Density and transverse speed of sound for a set of crystals that contain tellurium

The density and transverse speed of sound given here for 12 crystals that contain tellurium are calculated values, obtained with PET-OMat-S in UPET.

```
crystal             density (g/cm³)  transverse speed of sound (km/s)
CaTe (rock salt)              4.249                             2.353
Zn4TeSe2S (P3m1)              4.966                             2.262
Mg2Zn2Te3S (Pmm2)             4.232                             2.034
Zn2HgTe3 (Imm2)               6.221                             1.731
MgAg2SiTe4 (I-4)              5.052                             1.692
Cd4TeSe2S (P1)                5.233                             1.677
BeCd4Te4Se (R3m)              5.400                             1.669
Pb6Te3Se2S (C2/m)             7.821                             1.600
GdLuTe2 (R-3m)                8.378                             1.561
CdAg2SnTe3S (Cc)              5.553                             1.512
CdAg2SnTe3S (Cm)              5.558                             1.507
MgHg5Te3Se3 (P3m1)            6.859                             1.369
```

Values of transverse speed of sound extend from 1.369 km/s, calculated for MgHg5Te3Se3, up to 2.353 km/s, calculated for CaTe. A general tendency is observed for the density to fall as the transverse speed of sound rises. One departure is seen for Zn2HgTe3, whose transverse speed of sound of 1.731 km/s is higher than the 1.669 km/s of BeCd4Te4Se, while its density of 6.221 g/cm³ is higher than the 5.400 g/cm³ of BeCd4Te4Se. A mean transverse speed of sound of 2.009 km/s is found for the 3 crystals that contain zinc. The others average 1.660 km/s.